Calculated values of density, bulk modulus, formation energy and elastic constant C11 for 20 crystals that contain scandium follow. All runs used PET-OMat-S in UPET 0.3.1.

```
crystal      structure  density (g/cm³)  bulk modulus (GPa)  formation energy (eV/atom)  C11 (GPa)
ScTlSe2           R-3m              6.4                  43                      -1.259      75.12
Sc3Zn       Cu3Au type              3.9                  56                      -0.101      83.67
ScNbPb4           I422             10.3                  56                       0.027      86.70
Y4MgScRh2         R-3m              5.6                  62                      -0.291      87.91
YScSn           I4/mmm              5.2                  61                      -0.668      90.77
Sc2CS             P3m1              2.8                  80                      -0.897     111.14
Sc2Ag2Sn        P4/mbm              6.7                  78                      -0.363     112.42
ScPd3       Cu3Au type              9.4                 141                      -0.849     177.65
Sc4Se3S          Pm-3m              4.7                  82                      -1.636     185.95
ScCrInC          P-6m2              6.1                  94                      -0.277     187.34
ScAs         rock salt              4.8                  83                      -1.366     187.80
ScNbFe4          P-6m2              7.4                 117                      -0.187     201.67
ScGaIn3N5          R3m              5.9                 128                      -0.367     214.43
Sc2Ga3InN6          R3              5.1                 140                      -0.749     230.73
ScGa5N6          P-4m2              5.4                 158                      -0.677     310.99
Sc5RuN6          P-3m1              5.1                 208                      -1.570     333.43
ScInN2            R-3m              6.3                 176                      -0.822     342.04
ScInN2          P4/mmm              6.3                 177                      -0.794     356.83
YSc2Al2N5         R-3m              4.6                 195                      -1.514     373.82
ScNbC2            R-3m              5.7                 221                      -0.624     440.47
```

The elastic constant C11 is highest for ScNbC2 (440.47 GPa) and lowest for ScTlSe2 (75.12 GPa). Where the elastic constant C11 is higher, the bulk modulus is mostly higher as well. Compare ScAs and ScPd3: the elastic constant C11 is 187.80 GPa against 177.65 GPa, the bulk modulus 83 GPa against 141 GPa, so ScAs combines a higher elastic constant C11 with a bulk modulus that is lower. The 7 crystals that contain nitrogen have a mean elastic constant C11 of 308.90 GPa, the others one of 156.05 GPa.